Calculated density, lattice parameter c and volume per atom for crystals of space group I4/mmm that contain nitrogen

For 6 crystals of space group I4/mmm that contain nitrogen, the density, lattice parameter c and volume per atom given below were calculated with optB88-vdW using VASP.

| crystal | density (g/cm³) | c (Å) | volume per atom (Å³) |
|---|---|---|---|
| HfNb2N3 | 9.90 | 13.62 | 11.362 |
| Zr2HfN3 | 9.31 | 13.74 | 11.982 |
| HfTi2N3 | 8.40 | 13.13 | 10.423 |
| ZrTi2N3 | 5.99 | 13.16 | 10.580 |
| Sr2ZnN2 | 4.68 | 12.85 | 19.072 |
| Ca2ZnN2 | 3.61 | 12.56 | 15.963 |

The lattice parameter c ranges from 12.56 Å for Ca2ZnN2 to 13.74 Å for Zr2HfN3. The lattice parameter c and the density tend to rise together: a larger lattice parameter c usually means a higher density. For Zr2HfN3 and HfNb2N3, the lattice parameter c is 13.74 Å and 13.62 Å, and the density is 9.31 g/cm³ and 9.90 g/cm³. Here the crystal with the larger lattice parameter c has the lower density, against the tendency. A mean lattice parameter c of 13.50 Å holds for the 3 crystals that contain hafnium, against 12.86 Å for the rest.